## Table of surface energy and work function for films that contain carbon

The table lists 12 films that contain carbon with their surface energy and work function. Every value comes from my PBE calculations in VASP.

| crystal | crystal structure | film | surface energy (J/m²) | work function (eV) |
|---|---|---|---|---|
| LaB5C(110) | P4mm | 11.8 Å | 1.98 | 4.518 |
| TiNb2C3(010) | Immm | 6.7 Å | 1.43 | 3.543 |
| Si2Ge3C3(11-20) | P3m1 | 4.9 Å | 0.92 | 4.515 |
| Ti2TaC3(010) | Immm | 6.6 Å | 1.57 | 3.829 |
| ZrTiCS(11-20) | R3m | 8.4 Å | 1.95 | 3.432 |
| NbMo2CN2(11-20) | P3m1 | 8.8 Å | 2.51 | 4.277 |
| WC(11-20) | WC type | 10.2 Å | 3.75 | 4.653 |
| NbC(001) | rock salt | 11.2 Å | 1.43 | 3.684 |
| ZrHf2C3(10-10) | P-3m1 | 11.4 Å | 3.84 | 3.836 |
| TiWCN(11-20) | P3m1 | 4.4 Å | 3.00 | 4.039 |
| Hf2Ti2CN(010) | Cmmm | 15.3 Å | 2.39 | 3.453 |
| HfTiC(100) | Cmmm | 7.1 Å | 2.20 | 3.400 |

The spread in work function is set by WC(11-20), at 4.653 eV, and HfTiC(100), at 3.400 eV. There is no pattern I can make out linking surface energy to work function for these crystals. Among the 6 crystals that contain titanium, the mean work function is 3.616 eV, compared with 4.247 eV for the remaining ones.